The table below lists the shear modulus, Debye temperature and Poisson's ratio of 11 crystals that contain germanium, as calculated with PBEsol in the unnamed code.

```
crystal             shear modulus (GPa)  elastic Debye temperature (K)  Poisson's ratio
W4Si3Ge5 (Imm2)                   167.1                          516.4             0.18
Ge2SeS (R-3m)                      50.8                          375.1             0.20
Ge8Te4SeS3 (R-3m)                  44.8                          322.9             0.21
La2SiGe (Amm2)                     40.1                          286.5             0.26
Si3Ge6SnPb2 (P31m)                 31.1                          262.8             0.27
MoSiGe (F222)                     102.3                          499.3             0.28
SiGePb (C2/m)                      28.0                          232.5             0.28
Cd2SiGeAs2P2 (C2)                  34.2                          309.8             0.29
TaGeC2 (R3m)                       85.0                          438.1             0.30
PdPtSiGe (Pmc2_1)                  65.0                          328.3             0.33
HfSi4GeN8 (Pm)                     39.4                          425.0             0.41
```

The values of the Poisson's ratio and of the shear modulus appear largely unrelated in the present selection.